Using SevenNet-l3i5 in SevenNet 0.13.0, the density and volume per atom were calculated for 12 crystals of space group P4/mmm, and the results are tabulated below. The mean atomic mass column follows directly from each formula and was not calculated. Some of these crystals exist only on paper, and calculations like these do not show which of them can be made.

| crystal | density (g/cm³) | mean atomic mass (u) | volume per atom (Å³) |
|---|---|---|---|
| Ca2TaAlO6 | 5.372 | 38.41 | 11.9 |
| SrFeCO2 | 5.139 | 37.49 | 12.1 |
| Sr2TiRuO6 | 5.642 | 42.02 | 12.4 |
| BaCaTi2O6 | 4.932 | 36.91 | 12.4 |
| AlCu3 | 7.253 | 54.41 | 12.5 |
| RbLaHf2O6 | 7.922 | 67.74 | 14.2 |
| Ca3BN3 | 2.756 | 24.72 | 14.9 |
| PdPt | 16.114 | 150.75 | 15.5 |
| Ba3TaPb2O9 | 7.887 | 76.76 | 16.2 |
| TaAl | 10.301 | 103.97 | 16.8 |
| NaBiS2 | 5.273 | 74.02 | 23.3 |
| RbKBr2 | 3.366 | 71.09 | 35.1 |

Where the volume per atom is larger, the mean atomic mass is mostly higher too. Compare RbKBr2 with PdPt: the volume per atom is 35.1 Å³ against 15.5 Å³, so larger for RbKBr2, while the mean atomic mass of RbKBr2 is lower, 71.09 u against 150.75 u.